LAMMPS calculations with rigid-ion Morse gave the volume per atom and density of the 10 crystals of space group P3m1 tabulated below.

```
crystal	volume per atom (Å³)	density (g/cm³)
Zr2SiGeO8	25.042	2.3
SiGeSn2O8	23.366	2.8
Si3GeO8	17.938	2.2
BaSrCaMgSn2O8	15.497	5.0
BaSrCaMgGe2O8	14.009	4.8
BaSrCaMgSi2O8	13.160	4.3
Mg5CoO6	12.049	3.2
Mg3Co5O8	12.012	4.3
MnZn5O6	11.969	5.5
MgZn5O6	11.699	5.3
```

The volume per atom is largest for Zr2SiGeO8 and smallest for MgZn5O6, at 25.042 Å³ and 11.699 Å³. A larger volume per atom tends to go with a lower density. Against this, BaSrCaMgSn2O8 has a larger volume per atom than Mg5CoO6 (15.497 Å³ against 12.049 Å³) but a higher density (5.0 g/cm³ against 3.2 g/cm³). Although BaSrCaMgSn2O8 has the larger volume per atom, it is the denser of the two because its atoms are heavier on average: 46.8 u against 23.0 u for Mg5CoO6. Such calculations leave open whether all of these crystals can be made, and some have never existed beyond paper.